Here we have 19 sheets that contain bromine. Their mean nearest-neighbour distance, band gap, electron affinity and ionisation energy were computed with PBEsol, using VASP.

| crystal | mean nearest-neighbour distance (Å) | band gap (eV) | electron affinity (eV) | ionisation energy (eV) |
|---|---|---|---|---|
| CoBr2 | 2.53 | 0.0 | 5.86 | 5.93 |
| ZrBr2 | 2.73 | 0.6 | 3.72 | 4.30 |
| MgNiBr3Cl | 2.48 | 0.8 | 5.36 | 6.16 |
| Zn3NiBr8 | 2.55 | 0.9 | 5.37 | 6.28 |
| ZnSnI4Br2 | 2.72 | 1.2 | 5.13 | 6.33 |
| TiCdBr6 | 2.54 | 1.4 | 5.54 | 6.98 |
| CrBr3 | 2.48 | 1.5 | 4.57 | 6.12 |
| CrAlBr6 | 2.48 | 1.8 | 4.60 | 6.37 |
| LiSbBr4 | 2.75 | 2.0 | 4.56 | 6.56 |
| SnBr2 | 2.98 | 2.1 | 4.30 | 6.37 |
| InBr | 2.97 | 2.2 | 2.73 | 4.96 |
| ZnSiBr6 | 2.43 | 2.4 | 4.32 | 6.74 |
| BiSbBr6 | 2.82 | 2.5 | 4.20 | 6.73 |
| Mg2GeBr6 | 2.68 | 3.0 | 3.33 | 6.38 |
| MgZnBr4 | 2.62 | 3.5 | 3.58 | 7.12 |
| Mg2BrCl3 | 2.48 | 3.6 | 3.05 | 6.60 |
| CaMg2Br6 | 2.69 | 4.6 | 2.79 | 7.38 |
| YBrO | 2.52 | 4.6 | 2.55 | 7.19 |
| LiBr | 2.50 | 5.4 | 1.98 | 7.33 |

The band gap runs from 0.0 eV for CoBr2 up to 5.4 eV for LiBr. On the whole, a crystal with a larger band gap usually has a smaller electron affinity. The tendency does not hold for CrAlBr6 compared with ZrBr2. Although the band gap of CrAlBr6 is larger, at 1.8 eV against 0.6 eV, its electron affinity of 4.60 eV is larger than the 3.72 eV of ZrBr2.